Status of the mean nearest-neighbour distance and energy above the bulk calculations for sheets that contain iodine

So far I have finished 8 sheets that contain iodine. The table shows their mean nearest-neighbour distance and energy above the bulk, all calculated with PET-MAD-S 1.6+D3(BJ) in UPET 0.3.1.

```
crystal          form  mean nearest-neighbour distance (Å)  energy above the bulk (J/m²)
TiIN     single layer                               2.2707                         0.355
CuI          5 layers                               2.6398                         0.348
Be2PI        3 layers                               2.1861                         0.307
BiTeI        3 layers                               3.1149                         0.299
BiIO         3 layers                               2.6814                         0.281
MgZnI4   single layer                               2.8617                         0.219
CaCdI4   single layer                               3.0332                         0.198
BiI3         2 layers                               3.0891                         0.193
```

- Broadly, a crystal with a higher energy above the bulk has a smaller mean nearest-neighbour distance in these results.
- The trend fails for BiTeI and MgZnI4. BiTeI leads in energy above the bulk, 0.299 J/m² to 0.219 J/m², and yet its mean nearest-neighbour distance of 3.1149 Å is larger than the 2.8617 Å of MgZnI4.
- BiTeI comes out with the largest mean nearest-neighbour distance in the table, 3.1149 Å, while the smallest mean nearest-neighbour distance, 2.1861 Å, belongs to Be2PI.